### Ionisation energy and minimum direct gap of sheets that contain sulfur

We ran LDA calculations in CP2K on 10 sheets that contain sulfur, and what you see in the table are the resulting ionisation energy and minimum direct gap. Before these calculations, the crystal structures had already been relaxed with PBE+D3(BJ).

\begin{tabular}{lrrr}
\hline
crystal & form & ionisation energy (eV) & minimum direct gap (eV) \\
\hline
AgSO3F & 2 layers & 7.040 & 1.950 \\
SnS2 & 2 layers & 6.873 & 1.567 \\
SiSn3S8 & 2 layers & 6.723 & 1.061 \\
ZrSn2S6 & 2 layers & 6.718 & 1.051 \\
GaS & 3 layers & 5.819 & 1.506 \\
As2S3 & single layer & 5.506 & 2.070 \\
Bi2Sb2Te3S3 & single layer & 5.420 & 0.958 \\
Sc2Sb2Te3S3 & single layer & 5.348 & 1.204 \\
ZnGa2S4 & 2 layers & 5.273 & 0.930 \\
BiSbTe2S & 2 layers & 5.160 & 0.565 \\
\hline
\end{tabular}

The minimum direct gap spans from 0.565 eV for BiSbTe2S up to 2.070 eV for As2S3. A crystal with a higher ionisation energy here usually also has a larger minimum direct gap, though it isn't a strict rule. Not every crystal fits, though. SiSn3S8 has an ionisation energy of 6.723 eV against 5.506 eV for As2S3, but its minimum direct gap, at 1.061 eV, is smaller than the 2.070 eV of As2S3.